# Crystals that contain germanium: calculated band gaps

We compute the band gaps of 6 crystals that contain germanium with TPSS, using VASP, and collect the results in the table below. A preceding relaxation with PBEsol provides the crystal structures used here. The mean atomic mass does not come from the calculations but follows directly from the formula.

| crystal | structure | mean atomic mass (u) | band gap (eV) |
|---|---|---|---|
| Ge4Bi3SbSe10 | Pm | 102 | 0.27 |
| Hf8Al3Ge | P422 | 132 | 0.00 |
| ZrHfTiGeO8 | I-4 | 43 | 3.32 |
| GeSnTe2 | R-3m | 112 | 0.16 |
| Si6Ge | R3m | 34 | 0.55 |
| Ti2SiGe | Pmmm | 49 | 0.00 |

A higher mean atomic mass mostly goes with a smaller band gap in this set. The trend does not hold for GeSnTe2 and Ti2SiGe. Although the mean atomic mass of GeSnTe2 is higher (112 u against 49 u), its band gap is larger (0.16 eV against 0.00 eV).